**Point defects in crystals that contain tin: defect formation energy, outward shift of the neighbours and maximum shift of a host atom**

Below are 12 point defects in crystals that contain tin with their defect formation energy, outward shift of the neighbours and maximum shift of a host atom. The values come from calculations with PBE, run in the unnamed plane-wave code.

```
crystal     crystal structure                                                      defect  defect formation energy (eV)  mean outward shift of neighbours (Å)  max. shift of a host atom (Å)
SiGe4Sn                  P3m1                         Sn-on-Si antisite, cell of 54 atoms                        −0.091                                   0.2                          0.219
SiGe4Sn3                 P3m1                         Sn-on-Si antisite, cell of 32 atoms                         0.126                                   0.1                          0.168
Cd2SnSe3                P-3m1                                Cd vacancy, cell of 23 atoms                         1.052                                   0.1                          0.175
Zn2GeSnN4                  Pc                   N vacancy (site 4 of 4), cell of 31 atoms                         1.854                                   0.1                          0.250
Mo6SnS8                   R-3                   S vacancy (3-fold site), cell of 29 atoms                         2.665                                   0.0                          0.102
SiSn3C4                 P-43m                                 C vacancy, cell of 31 atoms                         1.487                                   0.0                          0.145
SnO2                 P4_2/mnm                                 O vacancy, cell of 23 atoms                         3.830                                   0.0                          0.074
TiSn3SeS7                   –  Sn vacancy (next to 5 S and 1 Se), sheet, cell of 35 atoms                         2.821                                   0.0                          1.206
TiSn3O8                  C222           Ti-on-Sn antisite (site 1 of 2), cell of 36 atoms                        −4.123                                  −0.1                          0.092
GeSn2C                  P-4m2                                 C vacancy, cell of 31 atoms                        −1.843                                  −0.1                          0.290
Rb2SnO2            P2_12_12_1                   O vacancy (4-fold site), cell of 39 atoms                         3.759                                  −0.2                          0.260
Hg4GeSnSe8                 C2           Ge-on-Se antisite (site 1 of 4), cell of 28 atoms                         1.184                                  −0.3                          1.373
```

The outward shift of the neighbours varies without a clear pattern as the defect formation energy changes. The largest value of the defect formation energy is 3.830 eV, for the O vacancy in SnO2. The smallest is −4.123 eV, for the Ti-on-Sn antisite in TiSn3O8. Defect energies here are for neutral defects. Atoms come from or go to the pure elements.